# Density and mean nearest-neighbour distance in crystals that contain cadmium

The density and mean nearest-neighbour distance of 14 crystals that contain cadmium were calculated with PET-MAD-S 1.6, using UPET, and are collected in the table. Unlike the other quantities, the mean atomic mass is obtained from the formula rather than from the calculations.

| crystal | structure | density (g/cm³) | mean atomic mass (u) | mean nearest-neighbour distance (Å) |
|---|---|---|---|---|
| MgCd3Se2S2 | Cm | 4.601 | 72.95 | 2.53 |
| MgCd2S3 | Pmn2_1 | 3.913 | 57.55 | 2.49 |
| Cd2TeSe | P-6m2 | 6.937 | 107.85 | 2.93 |
| MgCd2SnO4 | P4mm | 6.109 | 53.98 | 2.12 |
| Cd3TeS2 | C2/m | 6.389 | 88.16 | 2.71 |
| CdCl2 | Pnnm | 4.068 | 61.10 | 2.61 |
| MgCdGeSnO6 | R3 | 6.455 | 42.40 | 1.97 |
| Cd3Te2Se | P-3m1 | 7.037 | 111.90 | 2.96 |
| Mg2Cd2TeSe3 | P3m1 | 4.526 | 79.74 | 2.63 |
| CdPdSi | Fmmm | 8.042 | 82.30 | 2.64 |
| Mg2ZnCdO4 | P4/mmm | 5.674 | 36.30 | 2.19 |
| CdCu2SiTe4 | I-42m | 5.760 | 97.25 | 2.60 |
| Cd3HgSe4 | Pm | 6.093 | 106.71 | 2.66 |
| CdGeP2 | R3m | 4.419 | 61.75 | 2.37 |

The data show a tendency for the mean atomic mass to be higher in crystals whose mean nearest-neighbour distance is larger. Comparing CdCl2 with MgCd3Se2S2 gives a counterexample. The mean nearest-neighbour distance of CdCl2 (2.61 Å) exceeds that of MgCd3Se2S2 (2.53 Å), while the mean atomic mass of CdCl2 (61.10 u) is lower than that of MgCd3Se2S2 (72.95 u).